Results for crystals that contain cobalt: bulk modulus and transverse speed of sound

We calculate bulk modulus and transverse speed of sound for 15 crystals that contain cobalt with SevenNet-0, running SevenNet 0.13.0, and list the results below.

```
crystal              bulk modulus (GPa)  transverse speed of sound (km/s)
CoSb3 (Im-3)                       81.5                              1.63
Na2CrCoO4 (P-3m1)                  83.6                              2.97
MnFe3CoNiPt2 (Amm2)                87.2                              1.92
MgCoO3 (R-3)                      120.0                              3.20
CoPdPt2Si4 (Pm)                   155.9                              1.93
CoCu3 (Cu3Au type)                156.8                              2.26
GaFeCo2 (Heusler)                 172.1                              2.54
Co3Pd (Cu3Au type)                175.4                              2.40
Co6PdPtSi8 (R3)                   197.2                              2.82
Co3Au (Cu3Au type)                206.1                              2.24
TiCo2MoSi2 (Pmn2_1)               214.9                              2.79
ZnCo2Si (P4/mmm)                  230.5                              2.91
MnCo2Ni (P3m1)                    243.1                              3.02
CoRu4Mo3 (C2)                     251.3                              2.15
CoW7 (C2/m)                       301.7                              1.37
```

Among these crystals, CoW7 shows the highest bulk modulus (301.7 GPa), while CoSb3 shows the lowest (81.5 GPa). In this table the transverse speed of sound and the bulk modulus show no clear relation. Na2CrCoO4 and MnCo2Ni have nearly the same transverse speed of sound (2.97 km/s and 3.02 km/s), but their bulk modulus differs clearly: 83.6 GPa against 243.1 GPa.